# Distance to the site's neighbours, substitution energy and change in volume per atom computed for nickel-doped crystals

Below are distance to the site's neighbours, substitution energy and change in volume per atom of 11 nickel-doped crystals. All values were calculated with r2SCAN using VASP.

```
crystal     crystal structure                      defect  mean distance to neighbours (Å)  substitution energy (eV)  change in volume (%)
C                     diamond  Ni-doped, cell of 54 atoms                           1.7618                       7.6                   2.8
SiC                    P6_3mc  Ni-doped, cell of 32 atoms                           1.9591                       4.2                   0.5
Li2TaNbO6                  R3  Ni-doped, cell of 40 atoms                           2.0975                       3.9                   0.5
SiS2                    I-42d  Ni-doped, cell of 24 atoms                           2.1547                       3.1                  -0.3
Y3Pd4                     R-3  Ni-doped, cell of 28 atoms                           2.8829                       1.2                  -0.6
HgTe              zinc blende  Ni-doped, cell of 32 atoms                           2.5332                       0.7                  -2.5
TiPd2                  I4/mmm  Ni-doped, cell of 27 atoms                           2.8651                       0.5                  -1.0
Hg2Pt                  P4/mmm  Ni-doped, cell of 24 atoms                           2.7794                       0.5                  -1.4
ZnCu2GeTe4              I-42m  Ni-doped, cell of 32 atoms                           2.4707                       0.4                  -0.7
HfCo2             cubic Laves  Ni-doped, cell of 24 atoms                           2.4478                       0.0                  -0.2
SrSi2                  P4_132  Ni-doped, cell of 24 atoms                           2.2590                      -0.3                  -1.4
```

Where the change in volume per atom is larger, the distance to the site's neighbours is usually smaller. The trend breaks for Ni-doped Y3Pd4 and Ni-doped SrSi2. Although the change in volume per atom of Ni-doped Y3Pd4 is larger, at -0.6 % against -1.4 %, its distance to the site's neighbours of 2.8829 Å is larger than the 2.2590 Å of Ni-doped SrSi2. Of all entries, Ni-doped C reaches the largest change in volume per atom (2.8 %), while Ni-doped HgTe has the smallest (-2.5 %).

Energies are given for neutral defects, with atoms exchanged with the pure elements.